Using MACE 0.3.16 at the MACE-MPA-0 level, I obtained the distance to the site's neighbours and change in volume per atom of 15 point defects in crystals that contain sodium, as listed below.

\begin{tabular}{lrrrr}
\hline
crystal & crystal structure & defect & mean distance to neighbours (Å) & change in volume (\%) \\
\hline
NaSi2N3 & Cmc2\_1 & 16.7\% Cd & 2.442 & 0.263 \\
Na3AlP2 & Ibam & Si-doped, cell of 24 atoms & 2.557 & 1.202 \\
NaInS2 & R-3m & Se-doped, cell of 28 atoms & 2.850 & 1.052 \\
NaHF2 & R-3m & Li-doped, cell of 32 atoms & 2.173 & -3.671 \\
Na2MnCoAs2 & P-4m2 & Al-doped, cell of 24 atoms & 2.431 & 1.346 \\
Na2Be2O3 & P2\_1/c & Ag-doped, cell of 28 atoms & 2.387 & 1.461 \\
Cs2NaYF6 & Fm-3m & 16.7\% S & 2.949 & 18.873 \\
NaCu7O4 & C2/m & Cl-doped, cell of 24 atoms & 2.432 & 2.402 \\
NaSn2 & C2/m & In-doped, cell of 24 atoms & 2.968 & 0.015 \\
NaLiBrCl & R3m & S-doped, −1.5\% biaxial strain in the (0001) plane, cell of 28 atoms & 2.582 & 0.279 \\
NaSnP & P6\_3mc & Bi-doped, cell of 24 atoms & 2.711 & 1.302 \\
KBaNa4 & P-6m2 & 4.17\% Hf & 3.499 & -2.502 \\
NaAu2 & cubic Laves & Zn-doped, cell of 24 atoms & 2.675 & -1.163 \\
NaLiNb2O6 & R3 & 12.5\% Ti & 1.854 & -0.486 \\
NaLaZr2O6 & Imm2 & N-doped, cell of 30 atoms & 2.068 & 0.325 \\
\hline
\end{tabular}

In this table KBaNa4 with 4.17% Hf has the largest distance to the site's neighbours, 3.499 Å, and NaLiNb2O6 with 12.5% Ti the smallest, 1.854 Å. Sorting the crystals by distance to the site's neighbours does not bring their change in volume per atom into any recognisable order. The distance to the site's neighbours is nearly the same for Cs2NaYF6 with 16.7% S and In-doped NaSn2 (2.949 Å and 2.968 Å), yet their changes in volume per atom differ clearly: 18.873 % and 0.015 %.